The table lists the density and volume per atom of 12 crystals that contain carbon, calculated with PBE in Quantum ESPRESSO. The mean atomic mass is given for reference. It comes from the formula, not from the calculations.

| crystal | structure | mean atomic mass (u) | density (g/cm³) | volume per atom (Å³) |
|---|---|---|---|---|
| Ta5WC6 | Cmmm | 96.72 | 14.508 | 11.07 |
| Hf4AlC3 | P6_3/mmc | 97.12 | 10.953 | 14.72 |
| Ti3VWC5 | R3m | 43.84 | 7.292 | 9.98 |
| Zr2CO | P4/mmm | 52.61 | 6.958 | 12.56 |
| TiMoC | I-4m2 | 51.94 | 6.631 | 13.01 |
| Zr3C2 | R3m | 59.54 | 6.264 | 15.78 |
| ScPdC2 | P4/nmm | 43.85 | 5.953 | 12.23 |
| GeC | Pm | 42.32 | 5.507 | 12.76 |
| ZrTiCS | R3m | 45.79 | 5.345 | 14.23 |
| SiSnC2 | P3m1 | 42.70 | 5.285 | 13.42 |
| Sc3InC | Pm-3m | 52.34 | 4.608 | 18.86 |
| Si7PbC8 | P3m1 | 31.24 | 4.564 | 11.37 |

The extremes of density are 14.508 g/cm³ for Ta5WC6 and 4.564 g/cm³ for Si7PbC8. Sorting by mean atomic mass shows a tendency: a higher mean atomic mass is usually paired with a higher density. Compare Sc3InC and Ti3VWC5. The mean atomic mass is 52.34 u for Sc3InC and 43.84 u for Ti3VWC5, and the density is 4.608 g/cm³ for Sc3InC and 7.292 g/cm³ for Ti3VWC5. The crystal with the higher mean atomic mass thus has the lower density, against the tendency. Although the atoms of Sc3InC are heavier than those of Ti3VWC5, Sc3InC has the lower density. Its volume per atom is 18.86 Å³, against 9.98 Å³ for Ti3VWC5. Since density is mean atomic mass divided by volume per atom, this volume difference accounts for the result.